# Computed electron affinity and minimum direct gap for films that contain potassium

Computed with PBEsol (Quantum ESPRESSO 7.5): electron affinity and minimum direct gap for 8 films that contain potassium.

```
crystal            crystal structure                    film  electron affinity (eV)  minimum direct gap (eV)
K3Se2Cl3O7(010)                    –  8 Å, Se at the surface                    3.38                      2.4
KCu3S2(100)                     C2/m                  19.8 Å                    3.15                      0.3
K2SCl2O5(010)                      –  11 Å, S at the surface                    2.85                      3.5
KLaC2O6(100)                  Pmn2_1                  10.2 Å                    2.26                      3.6
K2Ge2Pb2O7(10-10)                P-3                  10.0 Å                    2.24                      2.5
KCSN(010)                       Pbcm                  13.1 Å                    1.91                      4.1
KHS(010)                      P2_1/m                   9.7 Å                    1.79                      3.2
KHF2(100)                     I4/mcm                  14.0 Å                    1.41                      6.9
```

Where the electron affinity is larger, the minimum direct gap is mostly smaller. Compare K2SCl2O5(010) and K2Ge2Pb2O7(10-10): the electron affinity of K2SCl2O5(010) is larger (2.85 eV against 2.24 eV), while its minimum direct gap is larger (3.5 eV against 2.5 eV). A further case is KLaC2O6(100), whose electron affinity of 2.26 eV is larger than the 1.79 eV of KHS(010), even though its minimum direct gap of 3.6 eV is larger than the 3.2 eV of KHS(010). The largest electron affinity belongs to K3Se2Cl3O7(010) (3.38 eV) and the smallest to KHF2(100) (1.41 eV).